### Mean nearest-neighbour distance and density for crystals that contain zinc

The table below gives calculated mean nearest-neighbour distance and density for 19 crystals that contain zinc, obtained with MACE-MPA-0 as implemented in MACE 0.3.16. Please note that the mean atomic mass is fixed by the formula alone and is not one of the calculated quantities.

```
crystal       structure  mean nearest-neighbour distance (Å)  density (g/cm³)  mean atomic mass (u)
MgZnGeO4           C2/m                                1.876             4.65                  32.3
ZnGa4CdO8          C2/m                                1.958             6.14                  41.8
Ti3ZnCdO8           R3m                                1.982             4.59                  34.6
Ca2Zn5O7            R3m                                2.036             4.40                  37.1
CaZnCd2O4            Cm                                2.098             5.13                  49.3
Mg4ZnO5            R-3m                                2.127             4.13                  24.3
Mg2ZnCoO4          P4mm                                2.138             4.94                  29.6
ZnCu2GeS4          Ama2                                2.263             4.23                  49.2
ZnBe               R-3m                                2.370             5.70                  37.2
Zn4HgS5             R3m                                2.375             4.82                  62.2
MgZn2S3            Imm2                                2.375             3.29                  41.9
CaZn3S4            Amm2                                2.389             3.17                  45.6
Zn2SeS            F-43m                                2.399             4.57                  60.4
CdZnS2               Cm                                2.412             4.36                  60.5
Zn2SiGeAs4           Pc                                2.426             4.79                  66.4
ZnGa2Se4            I-4                                2.465             4.87                  74.4
ZnAs               Pbca                                2.483             5.71                  70.2
Zn2NiCu          P4/mmm                                2.546             8.37                  63.2
Mg2Zn2Te2SeS       P4mm                                2.607             4.96                  68.2
```

In most cases, the entries with a larger mean nearest-neighbour distance are also those with a higher mean atomic mass. The trend does not hold for Mg2ZnCoO4 and ZnGa4CdO8. Although Mg2ZnCoO4 has the larger mean nearest-neighbour distance of the two (2.138 Å versus 1.958 Å), its mean atomic mass of 29.6 u is lower than that of ZnGa4CdO8 (41.8 u). At 2.607 Å, the mean nearest-neighbour distance of Mg2Zn2Te2SeS is the largest in the table, whereas that of MgZnGeO4, at 1.876 Å, is the smallest. CaZnCd2O4 (2.098 Å) and Mg4ZnO5 (2.127 Å) are almost matched in mean nearest-neighbour distance, yet their mean atomic mass differs noticeably, at 49.3 u and 24.3 u respectively.